Surface energy and ionisation energy in films with (10-10) faces, computed values

Using VASP with PBEsol, surface energy and ionisation energy were calculated for 8 films with (10-10) faces. The table gives the results.

```
crystal             crystal structure    film  surface energy (J/m²)  ionisation energy (eV)
VInC2(10-10)                   P6_3mc   8.9 Å                    1.6                     4.9
MgPb3S4(10-10)                   R-3m   5.8 Å                    0.5                     4.7
InSb(10-10)                  wurtzite  15.9 Å                    0.4                     4.5
AlN(10-10)                   P6_3/mmc   8.6 Å                    2.0                     4.8
LiGaPb2O6(10-10)                P-31m   9.3 Å                    1.2                     6.4
Mg3Zn2CdTe6(10-10)               P31m   6.7 Å                    0.3                     5.7
Mg2Zn3CdO6(10-10)                P31m  14.9 Å                    1.2                     5.7
Hf3As2S3(10-10)                 P-62m   6.2 Å                    1.8                     3.7
```

Of all entries, LiGaPb2O6(10-10) has the highest ionisation energy (6.4 eV) and Hf3As2S3(10-10) the lowest (3.7 eV). No clear relation between surface energy and ionisation energy shows up in this table.